Summary of minimum direct gaps for crystals that contain silicon

For 15 crystals that contain silicon, the minimum direct gaps were calculated with PBEsol, using GPAW. The results are given in the table below. The calculations were performed on crystal structures previously relaxed with r2SCAN. The mean atomic mass column follows from the chemical formula and does not depend on the calculations.

| crystal | structure | mean atomic mass (u) | minimum direct gap (eV) |
|---|---|---|---|
| SiO2 | Fd-3m | 20.0 | 6.62 |
| MgSiO3 | C2/c | 20.1 | 4.80 |
| ZrSiGeO6 | P2 | 32.0 | 4.67 |
| HfSiGeO6 | P2 | 41.7 | 4.59 |
| TiSiGeO6 | P2 | 27.2 | 4.19 |
| Mg2TiSiO6 | R3 | 22.1 | 3.50 |
| SiGeSnO6 | P2 | 35.0 | 2.92 |
| SnSiO4 | P-6m2 | 35.1 | 2.75 |
| TiSiO4 | I-4m2 | 23.3 | 2.26 |
| MgSiAs2O8 | Amm2 | 27.5 | 2.20 |
| SiGeAs2O | P2_1 | 53.3 | 1.18 |
| SiGeSn2O8 | Pmmm | 38.8 | 0.88 |
| Si7Sn | Amm2 | 39.4 | 0.32 |
| TiFe2Si | Heusler | 46.9 | 0.31 |
| Si2Sn | I-4m2 | 58.3 | 0.31 |

The minimum direct gap and the mean atomic mass mostly move in opposite directions. A crystal with a larger minimum direct gap usually has a lower mean atomic mass. One exception: HfSiGeO6 has a larger minimum direct gap than MgSiAs2O8 (4.59 eV against 2.20 eV), while the mean atomic mass of HfSiGeO6 is higher (41.7 u against 27.5 u).